Below are calculated surface energy and work function for 10 films that contain bismuth. The calculations used PBEsol and ran in GPAW 26.7.0.

```
crystal            crystal structure    film  surface energy (J/m²)  work function (eV)
Sr2Bi(100)                    I4/mmm   7.5 Å                  0.534               2.727
GaInBiSb(11-20)                  R3m   6.8 Å                  0.407               4.440
PdBi(11-20)                NiAs type   8.5 Å                  0.843               4.397
In2Ni3Bi2(001)                  C2/m  15.4 Å                  0.713               3.983
InAu2SnBi2(11-20)                R3m   9.4 Å                  0.551               4.307
Ga3Bi2As(010)                   Imm2  13.0 Å                  0.419               4.208
InAgBi(100)                     Imm2   4.8 Å                  0.537               3.990
CuBi2(101)                    I4/mcm   8.8 Å                  0.403               4.109
Cu2SnBi(11-20)                 P-6m2   4.2 Å                  0.718               4.505
Mg3Bi(111)                Cu3Au type  10.5 Å                  0.537               3.694
```

At the top for surface energy stands PdBi(11-20), with 0.843 J/m². At the bottom stands CuBi2(101), with 0.403 J/m². There is no obvious pattern between the surface energy and the work function in these data. Similar surface energy does not mean similar work function. Sr2Bi(100) and Mg3Bi(111) show this, with a surface energy of 0.534 J/m² and 0.537 J/m² but a work function of 2.727 eV and 3.694 eV.